## A look at sheets that contain selenium through their effective electron mass, layer spacing and effective hole mass

The table below lists the effective electron mass, layer spacing and effective hole mass of 8 sheets that contain selenium, all calculated with LDA in CP2K.

\begin{tabular}{lrrrr}
\hline
crystal & form & electron mass (mₑ) & layer spacing (Å) & hole mass (mₑ) \\
\hline
Al2SeS & 2 layers & 0.5 & 7.925 & 3.69 \\
GaInSe2 & 2 layers & 0.1 & 8.096 & 1.89 \\
GaSe & 3 layers & 0.1 & 7.907 & 1.75 \\
Ga2TeSe & 2 layers & 0.1 & 8.037 & 1.27 \\
MoSe2 & 2 layers & 0.6 & 6.371 & 1.23 \\
SnSe2 & 5 layers & 0.3 & 5.891 & 0.92 \\
BiSbTeSe2 & 2 layers & 0.1 & 9.468 & 0.26 \\
Sb2Te2Se & 2 layers & 0.1 & 9.674 & 0.19 \\
\hline
\end{tabular}

Of all the crystals in the table, Sb2Te2Se has the largest layer spacing, at 9.674 Å, and SnSe2 has the smallest, at 5.891 Å. As a rule of thumb, the effective electron mass runs against the layer spacing here. A crystal whose layer spacing is larger mostly has an effective electron mass that is smaller. One exception is Al2SeS. Its layer spacing of 7.925 Å is larger than the 7.907 Å of GaSe, but its effective electron mass, at 0.5 mₑ, is larger than that of GaSe, at 0.1 mₑ.